Below you will find 17 crystals that contain nitrogen, together with their maximum zone-centre phonon frequency without LO shift, longitudinal speed of sound, density and shear modulus. These numbers were calculated using the unnamed code and PBEsol.

```
crystal            max. phonon at Γ, no LO shift (cm⁻¹)  longitudinal speed of sound (km/s)  density (g/cm³)  shear modulus (GPa)
B4PN3 (P-43m)                                    1161.0                                13.9              3.3               266.31
Ti3AlN4 (R-3m)                                    715.6                                10.3              5.2               197.09
Ti2NbN3 (I4/mmm)                                  614.4                                 9.2              6.6               185.33
NbMoN2 (Pmm2)                                     604.4                                 8.5              8.8               208.52
Nb2Mo3N5 (P-6m2)                                  606.7                                 8.4              8.9               200.62
Sc3HfN4 (Pm-3m)                                   538.1                                 8.4              6.9               183.82
TiRuMo2N4 (P3m1)                                  638.7                                 7.9              8.5               164.55
Ta2NbVN4 (Pmm2)                                   660.9                                 7.7             11.5               244.97
WN2 (P-6m2)                                      1092.3                                 7.5             12.5               240.37
Ti2RuMoN2 (Imm2)                                  630.1                                 7.4              7.8               126.32
HfNbV2N4 (P4/mmm)                                 654.7                                 7.4              9.0               159.53
ScHfN2 (R-3m)                                     592.9                                 7.3              9.3               184.80
ZrHfNb2N4 (I-4m2)                                 565.1                                 7.2              9.6               144.30
Nb4CN (P2_1/m)                                    644.3                                 7.1              8.1               119.64
CaPdBN (P4/nmm)                                  1347.5                                 6.5              5.4                71.94
TaAlN2 (P3m1)                                     677.4                                 6.1              8.3                73.45
ZrCdN2 (P3m1)                                     638.0                                 6.0              7.1                58.35
```

Broadly speaking, where the longitudinal speed of sound is higher, the shear modulus is higher as well. Compare Ti2NbN3 with Ta2NbVN4. Although Ti2NbN3 has the higher longitudinal speed of sound of the two (9.2 km/s and 7.7 km/s), its shear modulus of 185.33 GPa is lower than the 244.97 GPa of Ta2NbVN4.

The same thing happens with Sc3HfN4 and WN2. Although Sc3HfN4 has a higher longitudinal speed of sound than WN2 (8.4 km/s versus 7.5 km/s), its shear modulus is lower (183.82 GPa versus 240.37 GPa). Two crystals can share nearly the same longitudinal speed of sound and still differ in shear modulus: WN2 has 7.5 km/s and 240.37 GPa, while Ti2RuMoN2 has 7.4 km/s and 126.32 GPa. The highest longitudinal speed of sound in this table is that of B4PN3, 13.9 km/s, while the lowest is that of ZrCdN2, 6.0 km/s.